Results for films that contain lithium: band gap and electron affinity

The table below lists the band gap and electron affinity of 8 films that contain lithium, calculated with PBEsol in VASP.

| crystal | crystal structure | film | band gap (eV) | electron affinity (eV) |
|---|---|---|---|---|
| Li4HN(001) | – | 10 Å, Li at the surface | 1.021 | 1.43 |
| LiMnPO4(100) | I-4 | 9.7 Å | 1.588 | 3.93 |
| LiGaS2(110) | Pna2_1 | 10.1 Å | 1.853 | 3.38 |
| RbLiSe(100) | P4/nmm | 6.8 Å | 1.859 | 2.17 |
| LiAlS2(11-20) | P3m1 | 11.3 Å | 2.373 | 3.69 |
| Li2O(111) | antifluorite | 7.9 Å | 2.996 | 0.95 |
| LiTaO3(100) | Cmcm | 6.6 Å | 4.250 | 3.65 |
| Li2TiF6(001) | P4_2/mnm | 13.4 Å | 4.646 | 3.68 |

There is no obvious connection between the electron affinity and the band gap of these crystals. Li2TiF6(001) tops the table for band gap with 4.646 eV, while Li4HN(001) comes last with 1.021 eV.